Lattice parameter a and elastic constant C13 in crystals of space group P-62m that contain sulfur

Calculations with PET-OMat-S in UPET give the lattice parameter a and elastic constant C13 shown here. The set holds 7 crystals of space group P-62m that contain sulfur.

\begin{tabular}{lrr}
\hline
crystal & a (Å) & C13 (GPa) \\
\hline
CaMgCdS3 & 6.65 & 16.25 \\
Hf3P2S3 & 7.09 & 31.00 \\
Hf3As2S3 & 7.16 & 29.90 \\
K5AgS3 & 8.58 & 0.80 \\
Ti3P2S3 & 6.78 & 29.92 \\
Lu3Sc5S & 8.40 & 35.06 \\
Zr3P2S3 & 7.14 & 29.00 \\
\hline
\end{tabular}

- Lattice parameter a spans from 6.65 Å for CaMgCdS3 to 8.58 Å for K5AgS3. So K5AgS3 has the largest lattice parameter a and CaMgCdS3 the smallest lattice parameter a.
- Elastic constant C13 and lattice parameter a do not follow each other in any clear way in this set.
- The 3 crystals that contain phosphorus have a mean lattice parameter a of 7.00 Å. The others average 7.70 Å.
- Here is a group series: Ti3P2S3 6.78 Å, Zr3P2S3 7.14 Å, Hf3P2S3 7.09 Å. The lattice parameter a is not monotonic along it.